# Calculated values of maximum zone-centre phonon frequency without LO shift and formation energy across crystals that contain selenium

We compute the maximum zone-centre phonon frequency without LO shift and formation energy of 10 crystals that contain selenium with PET-OMat-S, using UPET, and collect the results in the table below. Calculations of this kind leave open whether each of these crystals can be synthesised. Some of them exist only as computed structures.

| crystal | structure | max. phonon at Γ, no LO shift (cm⁻¹) | formation energy (eV/atom) |
|---|---|---|---|
| GePb3Se4 | P4/mmm | 154 | −0.441 |
| Sn3TeSeS | Imm2 | 163 | −0.360 |
| Ge2Pb3Se5 | R-3m | 166 | −0.401 |
| Zn2Pb2TeSe3 | Fmm2 | 178 | −0.429 |
| Au2GePbSe4 | I-4 | 223 | −0.135 |
| Zn8TeSe7 | R3m | 227 | −0.671 |
| TaNbSe8 | P422 | 251 | −0.527 |
| Cd4TeSeS2 | P3m1 | 270 | −0.565 |
| In8Te6SeS | Cmm2 | 280 | −0.336 |
| Co3Si2SeS | R3m | 469 | −0.206 |

No systematic connection between formation energy and maximum zone-centre phonon frequency without LO shift appears in these data. With 469 cm⁻¹, Co3Si2SeS reaches the highest maximum zone-centre phonon frequency without LO shift of the set. GePb3Se4 marks the other end with 154 cm⁻¹. We split the table into the 4 crystals that contain lead and the others. Their mean maximum zone-centre phonon frequency without LO shift is 180 cm⁻¹ and 277 cm⁻¹, respectively.